The table lists the defect formation energy and gap between filled and empty levels of 17 sulfur vacancies. All values were calculated with PBEsol in GPAW 26.7.0.

```
crystal    crystal structure                                                              defect  defect formation energy (eV)  gap between filled and empty levels (eV)
TlBiS2                  R-3m                                         S vacancy, cell of 27 atoms                           1.8                                     0.554
PbSnS2                  C2/m                 S vacancy (next to 4 Pb and 2 Sn), cell of 31 atoms                           2.0                                     0.058
CdZnS2                  P3m1                 S vacancy (next to 3 Cd and 1 Zn), cell of 35 atoms                           2.1                                     1.820
ZnS                      R3m                           S vacancy (site 4 of 4), cell of 31 atoms                           2.1                                     1.705
CdPbSeS                  R3m                                         S vacancy, cell of 27 atoms                           2.2                                     0.338
ZnHgS2                P6_3mc                 S vacancy (next to 1 Hg and 3 Zn), cell of 31 atoms                           2.3                                     0.689
Co3Sn2S2                R-3m                                         S vacancy, cell of 27 atoms                           2.6                                     0.000
Cd2SeS                 P-4m2                                         S vacancy, cell of 31 atoms                           2.9                                     1.440
HfWTe3S                    –                                  S vacancy, sheet, cell of 35 atoms                           3.1                                     0.000
Mo3Te2S4                   –                    S vacancy (site 3 of 4), sheet, cell of 26 atoms                           3.2                                     0.563
Al2PbS4                 Cccm                           S vacancy (site 2 of 2), cell of 27 atoms                           3.3                                     1.699
Zn2CdSeS2               P3m1                 S vacancy (next to 1 Cd and 3 Zn), cell of 23 atoms                           3.3                                     0.700
MgZnCd2S4               P3m1                 S vacancy (next to 1 Cd and 3 Zn), cell of 31 atoms                           3.3                                     1.367
HfSiS                 P4/nmm  S vacancy, −1% biaxial strain in the (001) plane, cell of 23 atoms                           3.6                                     0.000
MgZn3S4                 P3m1                           S vacancy (site 1 of 4), cell of 31 atoms                           3.8                                     1.664
MgZn2BeS4                R3m                 S vacancy (next to 3 Be and 1 Mg), cell of 31 atoms                           4.6                                     0.887
MgSO4                   Cmcm                                         S vacancy, cell of 35 atoms                           9.1                                     3.918
```

The mean gap between filled and empty levels is 1.959 eV for the 4 crystals that contain magnesium. It is 0.736 eV for the others. Compare the gap between filled and empty levels with the defect formation energy. No clear pattern appears.

We consider neutral defects only. The defect energies refer to exchange of atoms with the pure elements.